**Results for crystals of space group Cm that contain tellurium (band gaps)**

What follows are calculated band gaps for 10 crystals of space group Cm that contain tellurium. I did the calculations in Quantum ESPRESSO at the PBEsol level. Keep in mind that the mean atomic mass is not a computed result. It is fixed by the composition.

```
crystal,mean atomic mass (u),band gap (eV)
Zn2CdHg3Te6,134.2,0.000
Hg5Te4Se,159.2,0.000
NiRh2Te4,110.7,0.000
Hg4TeSe2S,140.0,0.000
Hg10TeSe8S,139.9,0.000
InSbTe3,123.9,0.182
Cd10TeSe8S,95.8,0.269
Cd5PbTeSe2S3,95.9,0.650
ZnCd4Te5,115.3,0.699
Zn10TeSe8S,72.3,0.897
```

For the series Zn10TeSe8S 0.897 eV, Cd10TeSe8S 0.269 eV, Hg10TeSe8S 0.000 eV, the band gap decreases at each step down the group. I see a general trend: a larger band gap usually comes with a lower mean atomic mass. Compare InSbTe3 with NiRh2Te4. The band gap of InSbTe3 is 0.182 eV, that of NiRh2Te4 0.000 eV, but the mean atomic mass of InSbTe3, 123.9 u, is higher than that of NiRh2Te4, 110.7 u. A further case is ZnCd4Te5 compared with Cd10TeSe8S. With 0.699 eV against 0.269 eV, ZnCd4Te5 has a larger band gap, though its mean atomic mass is higher, at 115.3 u for ZnCd4Te5 and 95.8 u for Cd10TeSe8S. I averaged the band gap separately: 0.000 eV for the 4 crystals that contain mercury, and 0.450 eV for the rest. I would expect the measured band gaps to be larger, since PBEsol usually underestimates them.